Calculated effective electron mass, energy above the bulk and layer spacing for 17 sheets that contain iodine (PBE+D3(BJ), GPAW).

| crystal | form | electron mass (mₑ) | energy above the bulk (J/m²) | layer spacing (Å) |
|---|---|---|---|---|
| SrIF | 2 layers | 0.363 | 0.3 | 8.92 |
| Sb2IBrO2 | 2 layers | 0.225 | 0.3 | 8.67 |
| Zn2PI | 4 layers | 0.169 | 0.3 | 7.11 |
| InTeI | 2 layers | 2.475 | 0.3 | 7.11 |
| AuI | 3 layers | 0.650 | 0.3 | 6.99 |
| PbI2 | 3 layers | 0.251 | 0.2 | 6.99 |
| BiSbI6 | 2 layers | 0.352 | 0.2 | 6.94 |
| BiI3 | 2 layers | 0.355 | 0.2 | 6.92 |
| BiTeI | 2 layers | 0.313 | 0.3 | 6.90 |
| CdI2 | 4 layers | 0.472 | 0.2 | 6.87 |
| MgI2 | 2 layers | 0.424 | 0.2 | 6.85 |
| Bi2I3Br3 | 2 layers | 0.424 | 0.2 | 6.80 |
| Cd2I3Cl | 3 layers | 0.431 | 0.2 | 6.79 |
| SbAsI6 | 2 layers | 0.353 | 0.2 | 6.76 |
| ZrPI | 2 layers | 0.573 | 0.6 | 6.32 |
| CuI | 5 layers | 0.214 | 0.4 | 6.28 |
| HgI2 | 3 layers | 0.236 | 0.2 | 6.22 |

Between the effective electron mass and the energy above the bulk there is no clear connection in this set. Of all entries, InTeI shows the largest effective electron mass (2.475 mₑ) and Zn2PI the smallest (0.169 mₑ).